Values: mean nearest-neighbour distance and density of states near the Fermi level of 18 crystals of three elements, obtained from PBE calculations run in VASP.

```
crystal               mean nearest-neighbour distance (Å)  DOS within 0.2 eV of the Fermi level (states/eV per atom)
YAlAu (half-Heusler)                               2.8599                                                       1.44
Fe3Ni2Pt (P4/mmm)                                  2.5402                                                       0.70
ZnFe6Si (P2/m)                                     2.4388                                                       0.63
MgIrSb2 (R3m)                                      2.6086                                                       0.59
TiIn6W (C2/m)                                      2.9728                                                       0.57
WMo3N2 (Imm2)                                      2.1206                                                       0.55
VMoN2 (Imm2)                                       2.1222                                                       0.49
ZrNb3N4 (R-3m)                                     2.2212                                                       0.44
TiTaN2 (R-3m)                                      2.1583                                                       0.44
VBO3 (R-3c)                                        1.5191                                                       0.42
ZrTaSi2 (Pmmn)                                     2.6391                                                       0.42
TiRe2Mo (Heusler)                                  2.7052                                                       0.39
MnInCu2 (Heusler)                                  2.6879                                                       0.36
AlMoN2 (P6_3/mmc)                                  2.1033                                                       0.31
LiWO3 (R-3c)                                       1.9831                                                       0.28
CoPdSi4 (P4/mmm)                                   2.3595                                                       0.23
CdPbSe2 (P4/mmm)                                   2.9974                                                       0.17
W3Si5Ge (Fmm2)                                     2.6107                                                       0.11
```

No clear link between density of states near the Fermi level and mean nearest-neighbour distance appears in these values. The density of states near the Fermi level ranges from 0.11 states/eV per atom for W3Si5Ge to 1.44 states/eV per atom for YAlAu.